For this entry we calculated the minimum direct gap, ionisation energy and electron affinity of 6 films with (100) faces, using rSCAN as implemented in GPAW 26.7.0. The crystal structures were relaxed beforehand with PBEsol, not with the method used for these values.

```
crystal	crystal structure	film	minimum direct gap (eV)	ionisation energy (eV)	electron affinity (eV)
HfO2(100)	P4_2/nmc	10.7 Å	4.3	6.04	1.76
BaLiTeF(100)	P4/nmm	6.7 Å	2.0	4.06	2.07
AlGaO3(100)	C2/m	11.7 Å	3.9	7.25	3.37
Zn3Se2S(100)	Cmc2_1	5.9 Å	3.0	6.40	3.42
GaAlP2(100)	Pmn2_1	3.8 Å	2.5	6.20	3.81
TiO2(100)	P4_2/mnm	11.5 Å	2.5	8.08	5.61
```

Crystals with a higher ionisation energy tend to have a larger electron affinity as well, though this is a tendency and not a strict rule. An exception to watch for is AlGaO3(100). Its ionisation energy of 7.25 eV is above the 6.20 eV of GaAlP2(100), and still its electron affinity (3.37 eV) is smaller than that of GaAlP2(100) (3.81 eV). No crystal in the table has an electron affinity above that of TiO2(100) (5.61 eV) or below that of HfO2(100) (1.76 eV).